This table collects LDA results for the band gap and density of 11 crystals of space group Fm-3m. I performed the calculations with SIESTA.

| crystal | band gap (eV) | density (g/cm³) |
|---|---|---|
| Ba2ZrHfO6 | 3.25 | 7.5 |
| VCr3 | 0.00 | 7.7 |
| TiSnBr6 | 1.28 | 3.5 |
| LiInW2O6 | 0.00 | 8.2 |
| TiRh7 | 0.00 | 11.9 |
| CaMoPb2O6 | 1.64 | 7.8 |
| AlCu3 | 0.00 | 7.9 |
| Cu6AuPt | 0.00 | 13.2 |
| Nb3Ag | 0.00 | 9.4 |
| Cs2CdHgCl6 | 0.57 | 4.7 |
| Rb2TeCl6 | 2.02 | 3.5 |

I observe a tendency for the band gap to decrease as the density increases, with some exceptions. An exception is found for Ba2ZrHfO6 and TiSnBr6: the density of Ba2ZrHfO6 is higher (7.5 g/cm³ against 3.5 g/cm³), yet its band gap is larger (3.25 eV against 1.28 eV). I find a similar density for CaMoPb2O6 and AlCu3, 7.8 g/cm³ against 7.9 g/cm³, while the band gap separates them clearly, 1.64 eV against 0.00 eV.